### Crystals of three elements: calculated effective hole mass and formation energy

Calculations with LDA in SIESTA 5.4.2 have given us the effective hole mass and formation energy of 7 crystals of three elements, which are set out in the table below.

```
crystal  structure  hole mass (mₑ)  formation energy (eV/atom)
Ga3P3H2        R3m            0.29                       -0.25
Zn6TeS5       P31m            0.40                       -0.74
GePN3         Amm2            0.80                       -0.53
Ca2PI         P3m1            1.07                       -1.60
MgCN2         R-3m            1.15                       -0.90
AlBiO3         R3m            1.41                       -2.48
CaSeO4      P6_222            2.81                       -1.76
```

The formation energy ranges from -2.48 eV/atom for AlBiO3 up to -0.25 eV/atom for Ga3P3H2. As the formation energy becomes higher, the effective hole mass generally becomes smaller, though a few crystals may depart from this pattern.

This tendency does not hold everywhere. GePN3 has a higher formation energy than Zn6TeS5 (-0.53 eV/atom against -0.74 eV/atom), yet its effective hole mass of 0.80 mₑ is larger than the 0.40 mₑ of Zn6TeS5. The 3 crystals that contain phosphorus have a mean formation energy of -0.79 eV/atom, against -1.47 eV/atom for the remaining ones.